Here are 14 crystals of four elements with their mean nearest-neighbour distance and density. These values come from GFN1-xTB calculations run in tblite. The mean atomic mass is listed for reference. It is fixed by the composition, not computed.

| crystal | mean nearest-neighbour distance (Å) | mean atomic mass (u) | density (g/cm³) |
|---|---|---|---|
| B4AsPN2 (Pm) | 1.71 | 22.14 | 3.92 |
| AlGaIn2P4 (Pc) | 2.43 | 56.28 | 3.91 |
| GaIn4As2P3 (Cm) | 2.54 | 77.18 | 4.93 |
| Al2Ga3As3P2 (Cm) | 2.43 | 54.98 | 4.04 |
| AlGa2As2P (I-4m2) | 2.43 | 57.87 | 4.24 |
| TiSi2Ge4Sn (P-42m) | 2.48 | 64.16 | 4.43 |
| Al5SbAs2P2 (R3m) | 2.40 | 46.85 | 3.51 |
| Al3Ga3As4P2 (P1) | 2.40 | 54.31 | 4.03 |
| Al2GaBP4 (Pm) | 2.24 | 32.30 | 2.79 |
| Ga4SbAs2P (P1) | 2.49 | 72.68 | 4.88 |
| Al4Ga3As6N (R3m) | 2.35 | 55.76 | 4.39 |
| AlGa2As2P (P1) | 2.42 | 57.87 | 4.22 |
| GaB3P2N2 (Imm2) | 1.73 | 24.01 | 2.84 |
| Al3GaIn2P6 (P-4m2) | 2.42 | 47.18 | 3.40 |

Mean atomic mass and density broadly move in the same direction in this set: a higher mean atomic mass tends to come with a higher density. Compare Al3GaIn2P6 with B4AsPN2. Although Al3GaIn2P6 has the higher mean atomic mass, 47.18 u against 22.14 u, its density of 3.40 g/cm³ is lower than that of B4AsPN2, 3.92 g/cm³. Although Al3GaIn2P6 has the heavier atoms, it is less dense than B4AsPN2, because its volume per atom is 23.03 Å³ compared with 9.37 Å³. Density is mass over volume, and here the volume wins. A further case is AlGaIn2P4 against Al2Ga3As3P2. With 56.28 u against 54.98 u, AlGaIn2P4 has the higher mean atomic mass, but its density is lower: 3.91 g/cm³ against 4.04 g/cm³. AlGaIn2P4 is less dense than Al2Ga3As3P2 despite having heavier atoms. With a volume per atom of 23.88 Å³ against 22.60 Å³, the extra room explains the difference. Among the 3 crystals that contain boron, the mean density is 3.18 g/cm³. The remaining crystals give 4.18 g/cm³. Whether every one of these crystals can be made is a separate question that these calculations do not answer. Some exist only on paper.